Longitudinal speed of sound, minimum optical phonon frequency and volume per atom of crystals of space group Pmm2 that contain palladium

MACE-MPA-0 calculations in MACE supply the longitudinal speed of sound, minimum optical phonon frequency and volume per atom for the 8 crystals of space group Pmm2 that contain palladium of this table.

```json
[
  {"crystal": "MnCoNi5Pd", "longitudinal speed of sound (km/s)": 5.8, "min. optical phonon at Γ (cm⁻¹)": 128, "volume per atom (Å³)": 11.8},
  {"crystal": "CoNi6Pd", "longitudinal speed of sound (km/s)": 5.8, "min. optical phonon at Γ (cm⁻¹)": 122, "volume per atom (Å³)": 11.5},
  {"crystal": "MnCoNiPd", "longitudinal speed of sound (km/s)": 5.4, "min. optical phonon at Γ (cm⁻¹)": 124, "volume per atom (Å³)": 12.9},
  {"crystal": "FeNiCuPd", "longitudinal speed of sound (km/s)": 5.3, "min. optical phonon at Γ (cm⁻¹)": 86, "volume per atom (Å³)": 12.8},
  {"crystal": "MnCoCuPd", "longitudinal speed of sound (km/s)": 5.1, "min. optical phonon at Γ (cm⁻¹)": 115, "volume per atom (Å³)": 13.2},
  {"crystal": "Ti2CuPd", "longitudinal speed of sound (km/s)": 4.9, "min. optical phonon at Γ (cm⁻¹)": 82, "volume per atom (Å³)": 15.0},
  {"crystal": "PdPt5Si5Ge", "longitudinal speed of sound (km/s)": 4.7, "min. optical phonon at Γ (cm⁻¹)": 43, "volume per atom (Å³)": 14.7},
  {"crystal": "Ag5PdSn2", "longitudinal speed of sound (km/s)": 3.2, "min. optical phonon at Γ (cm⁻¹)": 39, "volume per atom (Å³)": 18.9}
]
```

- The highest minimum optical phonon frequency is found for MnCoNi5Pd and the lowest for Ag5PdSn2, with 128 cm⁻¹ and 39 cm⁻¹.
- As a rule, the longitudinal speed of sound is higher where the minimum optical phonon frequency is higher, with some exceptions.
- One exception is MnCoNiPd. It has a higher minimum optical phonon frequency than CoNi6Pd, 124 cm⁻¹ against 122 cm⁻¹, but a lower longitudinal speed of sound, 5.4 km/s against 5.8 km/s.
- Averaged over the 4 crystals that contain cobalt, the minimum optical phonon frequency is 122 cm⁻¹, against 62 cm⁻¹ for the rest.